Using SIESTA at the PBEsol+D3 level, the formation energy, minimum direct gap and mean nearest-neighbour distance were worked out for 8 crystals of space group P-3m1, as the table shows. No calculation was needed for the mean atomic mass, which followed from each formula.

```
crystal   mean atomic mass (u)  formation energy (eV/atom)  minimum direct gap (eV)  mean nearest-neighbour distance (Å)
K3BrCl2                   44.7                      -2.223                    4.688                                 3.16
Cs3BrCl2                  91.6                      -2.329                    4.679                                 3.47
Rb3BrCl2                  67.9                      -2.249                    4.543                                 3.31
Na3BrCl2                  36.6                      -2.029                    4.344                                 2.83
Mg3H4O5                   13.1                      -2.138                    4.268                                 1.35
La2O3                     65.2                      -3.609                    3.895                                 2.42
MgB2Cl8                   30.0                      -1.216                    3.342                                 1.92
MgB2Br8                   62.3                      -0.898                    2.028                                 2.08
```

The minimum direct gap ranged from 2.028 eV for MgB2Br8 to 4.688 eV for K3BrCl2. Where the mean nearest-neighbour distance was larger, the minimum direct gap was usually larger too.

Not every pair followed this tendency. MgB2Br8 had the larger mean nearest-neighbour distance (2.08 Å against 1.35 Å for Mg3H4O5), yet its minimum direct gap was smaller: 2.028 eV against 4.268 eV. For the 3 crystals that contain magnesium, the average minimum direct gap was 3.213 eV. The remaining crystals averaged 4.430 eV.